## Computed densities of states near the Fermi level for a set of crystals of two elements

For 10 crystals of two elements, the densities of states near the Fermi level listed here were calculated with LDA (VWN), using FLEUR MaX-R8.1. All structures had first been relaxed with r2SCAN. Unlike the other columns, the mean atomic mass comes from the formula, not from the calculations.

| crystal | structure | DOS within 0.2 eV of the Fermi level (states/eV per atom) | mean atomic mass (u) |
|---|---|---|---|
| AlNi | C2/m | 0.514 | 43 |
| Ni2Ge | P6_3/mmc | 0.614 | 63 |
| Ga3Cu2 | P-3m1 | 0.385 | 67 |
| Cu5Ag | P4/mmm | 0.298 | 71 |
| Si3Bi | Im-3m | 0.553 | 73 |
| AlMo3 | Pm-3n | 0.441 | 79 |
| IrS2 | rutile | 0.965 | 85 |
| V3Pt | Pm-3n | 1.473 | 87 |
| Pd3Ru | Cu3Au type | 1.588 | 105 |
| IrSe2 | rutile | 1.111 | 117 |

At the top of the range in density of states near the Fermi level stands Pd3Ru with 1.588 states/eV per atom, while Cu5Ag, with 0.298 states/eV per atom, sits at the bottom. Where the mean atomic mass is higher, the density of states near the Fermi level is usually higher too. One exception is Cu5Ag: its mean atomic mass is higher than that of AlNi (71 u against 43 u), yet its density of states near the Fermi level, 0.298 states/eV per atom, is lower than that of AlNi, 0.514 states/eV per atom.